## Results for crystals of space group Imma: longitudinal speed of sound, mean nearest-neighbour distance and bulk modulus

In the table that follows, 14 crystals of space group Imma are listed together with their longitudinal speed of sound, mean nearest-neighbour distance and bulk modulus. These values were not measured but calculated, with PET-OMat-S in UPET 0.3.1. No calculation was needed for the mean atomic mass, which was obtained from the formula of each crystal.

```
crystal   mean atomic mass (u)  longitudinal speed of sound (km/s)  mean nearest-neighbour distance (Å)  bulk modulus (GPa)
ZnGeH6                   18.01                                4.67                                1.687               27.03
GeSeS                    61.22                                4.01                                2.500               43.79
VRu                      76.01                                6.28                                2.546              234.04
YNiIr                   113.27                                4.56                                2.720              152.66
Fe2RuSn3                 94.81                                4.46                                2.639               99.26
NbCrMo                   80.28                                5.71                                2.665              212.73
TiSnSe4                  80.41                                3.31                                2.617               32.28
ZnSiH6                   12.44                                5.22                                1.620               24.81
Co2PtO4                  53.85                                4.96                                2.023              130.18
CoCu                     61.24                                5.40                                2.512              170.19
HfCoNi                   98.71                                4.74                                2.562              173.21
ZnSnH6                   23.77                                4.25                                1.828               23.57
TiSnS4                   49.14                                4.51                                2.482               40.25
AlCuRu                   63.87                                5.73                                2.538              168.46
```

- Of all the crystals listed, VRu had the highest longitudinal speed of sound and TiSnSe4 the lowest.
- Where the longitudinal speed of sound was higher, the bulk modulus was mostly higher too.
- This did not hold for ZnSiH6 and Fe2RuSn3. The longitudinal speed of sound of ZnSiH6 was higher (5.22 km/s against 4.46 km/s), while its bulk modulus was lower (24.81 GPa against 99.26 GPa).
- The longitudinal speed of sound decreased step by step along the series ZnSiH6 5.22 km/s, ZnGeH6 4.67 km/s, ZnSnH6 4.25 km/s, in which one element moved down its group and nothing else changed.